### Calculated degree of spin polarisation near the Fermi level and density of states near the Fermi level of crystals of space group Pmmm that contain nickel

Using FLEUR MaX-R8.1 with PBEsol, the degree of spin polarisation near the Fermi level and density of states near the Fermi level were computed for 12 crystals of space group Pmmm that contain nickel. The table below summarises the results. The crystal structures had been relaxed with PBE before these calculations were made. The column of mean atomic mass followed from the formula alone and was not part of the calculated results.

| crystal | mean atomic mass (u) | degree of spin polarisation (%) | DOS within 0.2 eV of the Fermi level (states/eV per atom) |
|---|---|---|---|
| FeNiPdPt | 104.01 | 56 | 0.840 |
| Mn2ZnAl4Ni | 42.73 | 5 | 0.429 |
| Mn2Al4GaNi | 43.28 | 18 | 0.482 |
| Mn2Al4NiAg | 48.05 | 19 | 0.402 |
| MnFeNi5Pt | 74.92 | 38 | 0.723 |
| Mn2Al4NiHg | 59.64 | 9 | 0.491 |
| MnNi3 | 57.75 | 21 | 1.319 |
| CoNiPt2 | 126.95 | 56 | 1.173 |
| Co2NiPt | 92.91 | 72 | 1.149 |
| MnCoNiRu | 68.41 | 34 | 1.540 |
| Fe3CoNi2 | 57.31 | 57 | 0.898 |
| MnFeNiPt | 91.14 | 39 | 1.095 |

The degree of spin polarisation near the Fermi level and the mean atomic mass generally rose together: a higher degree of spin polarisation near the Fermi level mostly went with a higher mean atomic mass. Compared with MnFeNi5Pt, Fe3CoNi2 had a higher degree of spin polarisation near the Fermi level, 57 % against 38 %, and yet a lower mean atomic mass, 57.31 u against 74.92 u, contrary to the tendency. In the comparison of Mn2Al4NiAg with Mn2Al4NiHg, the tendency did not hold either. Mn2Al4NiAg reached the higher degree of spin polarisation near the Fermi level of the two (19 % versus 9 %), yet its mean atomic mass (48.05 u) was lower than that of Mn2Al4NiHg (59.64 u).